# Table: effective electron mass, effective hole mass and band gap of crystals of space group C2/m

Calculated values of effective electron mass, effective hole mass and band gap for 9 crystals of space group C2/m are given below. All runs used PBE in CP2K 2026.2.

| crystal | electron mass (mₑ) | hole mass (mₑ) | band gap (eV) |
|---|---|---|---|
| CsRbLi4Cl6 | 0.44 | 1.258 | 5.2 |
| K4NaCl5 | 0.45 | 1.744 | 5.0 |
| Sr2HfSnO6 | 0.40 | 2.107 | 3.8 |
| V2ZnCdO7 | 1.87 | 2.621 | 2.2 |
| KYC4 | 0.75 | 2.360 | 2.2 |
| MgCdSe2O8 | 0.41 | 1.785 | 2.0 |
| SiGe4SnN8 | 0.18 | 0.818 | 1.2 |
| MgSnC2N4 | 0.35 | 0.368 | 0.5 |
| LiTl2Bi3Se6 | 0.17 | 0.302 | 0.4 |

In most cases, a crystal with a larger band gap also showed a larger effective electron mass. Against this tendency, the effective electron mass of CsRbLi4Cl6 (0.44 mₑ) was smaller than that of V2ZnCdO7 (1.87 mₑ), even though CsRbLi4Cl6 had the larger band gap (5.2 eV against 2.2 eV). CsRbLi4Cl6 came out with the largest band gap (5.2 eV), while LiTl2Bi3Se6 had the smallest band gap (0.4 eV).

Calculated with PBE, band gaps tend to fall below measured ones.